# Computed band gap and mean nearest-neighbour distance for crystals of space group P3m1 that contain selenium

The table covers 19 crystals of space group P3m1 that contain selenium. Their band gap and mean nearest-neighbour distance were obtained from calculations with PBE in VASP.

| crystal | band gap (eV) | mean nearest-neighbour distance (Å) |
|---|---|---|
| CdPb2SeS2 | 0.71 | 2.91 |
| Be3Cd3Se5S | 0.94 | 2.35 |
| Mg3Zn3SeS5 | 1.74 | 2.41 |
| ZnHg2SeS2 | 0.00 | 2.52 |
| MnZnSe2 | 0.16 | 2.51 |
| MgCuSe2 | 0.00 | 2.46 |
| Be2CdHgSe4 | 0.60 | 2.35 |
| Mg3Cd3SeS5 | 1.65 | 2.52 |
| Cd5PbSe6 | 0.81 | 2.71 |
| Zn5PbTe5Se | 0.21 | 2.67 |
| Hg5PbSe6 | 0.00 | 2.73 |
| Ba2SeO | 1.94 | 2.74 |
| Zn4Hg4Te3SeS4 | 0.00 | 2.48 |
| Zn5PbSe6 | 0.71 | 2.52 |
| SnPb2Se2S | 0.18 | 3.00 |
| Zn2Cd4Se3S3 | 0.59 | 2.52 |
| ZnCd3Se4 | 0.55 | 2.61 |
| LiInTeSe | 0.26 | 2.88 |
| AuSn2SbSe5 | 0.00 | 2.81 |

In this set, knowing the mean nearest-neighbour distance gives no useful indication of the band gap.